## Films that contain copper: work function and maximum atomic spin moment

The table lists the work function and maximum atomic spin moment of 7 films that contain copper, calculated with PBEsol in GPAW.

| crystal | crystal structure | film | work function (eV) | max. spin moment of an atom (μB) |
|---|---|---|---|---|
| CoCu(10-10) | NiAs type | 6.4 Å | 4.897 | 1.679 |
| CoCu2(001) | I4/mmm | 5.5 Å | 4.836 | 1.615 |
| CoCu3(001) | C2/c | 3.5 Å | 4.827 | 1.734 |
| Ni2Cu2Rh(001) | – | 12 Å, Rh at the surface | 5.073 | 0.563 |
| NiCu(110) | CsCl type | 11.8 Å | 5.044 | 0.391 |
| CoCu3Ag(010) | Imm2 | 5.4 Å | 4.639 | 1.815 |
| CoNiCu2(100) | I-4m2 | 5.3 Å | 4.845 | 1.822 |

Of all entries, Ni2Cu2Rh(001) has the largest work function (5.073 eV) and CoCu3Ag(010) the smallest work function (4.639 eV). Crystals with a larger work function mostly have a smaller maximum atomic spin moment. Not all crystals follow this. CoNiCu2(100) has a larger work function than CoCu3(001) (4.845 eV against 4.827 eV) but a larger maximum atomic spin moment (1.822 μB against 1.734 μB).